The table below lists the volume per atom and density of states near the Fermi level of 17 crystals that contain bismuth, all calculated with LDA in SIESTA.

```json
[
  {"crystal": "WMoBi2I2 (P-6m2)", "volume per atom (Å³)": 24.459, "DOS within 0.2 eV of the Fermi level (states/eV per atom)": 0.97},
  {"crystal": "FeBi2Se4 (R-3m)", "volume per atom (Å³)": 24.571, "DOS within 0.2 eV of the Fermi level (states/eV per atom)": 0.76},
  {"crystal": "TaBiI (P3m1)", "volume per atom (Å³)": 26.106, "DOS within 0.2 eV of the Fermi level (states/eV per atom)": 0.75},
  {"crystal": "NbBi2SbI2 (P-6m2)", "volume per atom (Å³)": 28.032, "DOS within 0.2 eV of the Fermi level (states/eV per atom)": 0.72},
  {"crystal": "In2Bi (antifluorite)", "volume per atom (Å³)": 32.594, "DOS within 0.2 eV of the Fermi level (states/eV per atom)": 0.66},
  {"crystal": "TaBiH2S6 (R3)", "volume per atom (Å³)": 16.778, "DOS within 0.2 eV of the Fermi level (states/eV per atom)": 0.55},
  {"crystal": "InTlBi2 (P4/mmm)", "volume per atom (Å³)": 28.827, "DOS within 0.2 eV of the Fermi level (states/eV per atom)": 0.50},
  {"crystal": "Tl2BiSb (P4/mmm)", "volume per atom (Å³)": 28.854, "DOS within 0.2 eV of the Fermi level (states/eV per atom)": 0.45},
  {"crystal": "InIrBi (half-Heusler)", "volume per atom (Å³)": 22.588, "DOS within 0.2 eV of the Fermi level (states/eV per atom)": 0.45},
  {"crystal": "MgZn3Bi2S (P4/mmm)", "volume per atom (Å³)": 24.826, "DOS within 0.2 eV of the Fermi level (states/eV per atom)": 0.34},
  {"crystal": "TaBiTe4 (P2/m)", "volume per atom (Å³)": 29.539, "DOS within 0.2 eV of the Fermi level (states/eV per atom)": 0.31},
  {"crystal": "AlPd3Bi2Cl2 (I-4m2)", "volume per atom (Å³)": 20.895, "DOS within 0.2 eV of the Fermi level (states/eV per atom)": 0.31},
  {"crystal": "In2BiF (P4/nmm)", "volume per atom (Å³)": 24.610, "DOS within 0.2 eV of the Fermi level (states/eV per atom)": 0.26},
  {"crystal": "Be2BiBr (P3m1)", "volume per atom (Å³)": 21.911, "DOS within 0.2 eV of the Fermi level (states/eV per atom)": 0.16},
  {"crystal": "AuBiPI (R3m)", "volume per atom (Å³)": 26.536, "DOS within 0.2 eV of the Fermi level (states/eV per atom)": 0.15},
  {"crystal": "MoBiN3 (P4mm)", "volume per atom (Å³)": 13.741, "DOS within 0.2 eV of the Fermi level (states/eV per atom)": 0.15},
  {"crystal": "AlGaBi2 (P3m1)", "volume per atom (Å³)": 31.444, "DOS within 0.2 eV of the Fermi level (states/eV per atom)": 0.04}
]
```

No obvious pattern links the volume per atom of these crystals to their density of states near the Fermi level. WMoBi2I2 and In2BiF have almost the same volume per atom (24.459 Å³ and 24.610 Å³), yet their values of density of states near the Fermi level differ clearly: 0.97 states/eV per atom against 0.26 states/eV per atom. For density of states near the Fermi level, the extremes are WMoBi2I2 at 0.97 states/eV per atom and AlGaBi2 at 0.04 states/eV per atom, the former being the highest and the latter the lowest in the set. Volumes from LDA tend to be a little too small, which makes the densities a little too high.